Calculated electron affinity, minimum direct gap and ionisation energy for films with (010) faces

For 6 films with (010) faces I give here the electron affinity, minimum direct gap and ionisation energy. The values come from my own calculations with PW91, run in SIESTA 5.4.2. Before these calculations I relaxed the crystal structures with a different method, r2SCAN.

```
crystal          crystal structure    film  electron affinity (eV)  minimum direct gap (eV)  ionisation energy (eV)
Cu2SnS3(010)                    Cc  11.6 Å                    4.57                      0.3                     4.8
AlGaIn2Sb4(010)                 Cm   6.8 Å                    4.37                      0.5                     4.6
AlGaS3(010)                     Cc   9.6 Å                    4.19                      2.1                     6.2
ScIn2Cu3O6(010)               C2/m   4.9 Å                    3.79                      0.9                     4.6
Pb5Se2S3(010)                 Immm  12.2 Å                    3.21                      1.3                     4.5
SrCaZn4P4(010)                C2/m   4.0 Å                    2.22                      2.0                     4.1
```

Where one crystal has a larger minimum direct gap than another, its electron affinity is usually smaller. Compare AlGaS3(010) and Pb5Se2S3(010). Although the minimum direct gap of AlGaS3(010) (2.1 eV) is larger than that of Pb5Se2S3(010) (1.3 eV), the electron affinity of AlGaS3(010) (4.19 eV) is larger than that of Pb5Se2S3(010) (3.21 eV). The minimum direct gap ranges from 0.3 eV for Cu2SnS3(010) to 2.1 eV for AlGaS3(010).